### Tabulated formation energy and band gap of crystals that contain chlorine

For 9 crystals that contain chlorine, the formation energy and band gap were calculated with vdW-DF-C09 in SIESTA 5.4.2. The values are collected in the following table.

```
crystal,formation energy (eV/atom),band gap (eV)
Sr2ClF3 (Pn-3m),-3.666,5.861
BaSrCl2F2 (R-3m),-3.430,3.772
Sr4Cl7F (P-43m),-2.966,5.007
SrPbCl4 (P4/nmm),-2.040,2.870
Mg2CdCl6 (P-31m),-1.923,4.268
Cs2MnTlCl6 (Fm-3m),-1.869,0.000
VBrClO (Imm2),-1.856,0.000
ScNbP2Cl2 (Pm),-1.235,0.000
AgSbCl4 (P-1),-0.763,0.000
```

For most pairs of crystals, the one with the larger band gap has the lower formation energy. The comparison of Sr4Cl7F with BaSrCl2F2 departs from the trend: the band gap is 5.007 eV for Sr4Cl7F and 3.772 eV for BaSrCl2F2, but the formation energy is -2.966 eV/atom and -3.430 eV/atom, so Sr4Cl7F has the higher value. Among these crystals, AgSbCl4 has the highest formation energy, at -0.763 eV/atom, and Sr2ClF3 the lowest, at -3.666 eV/atom.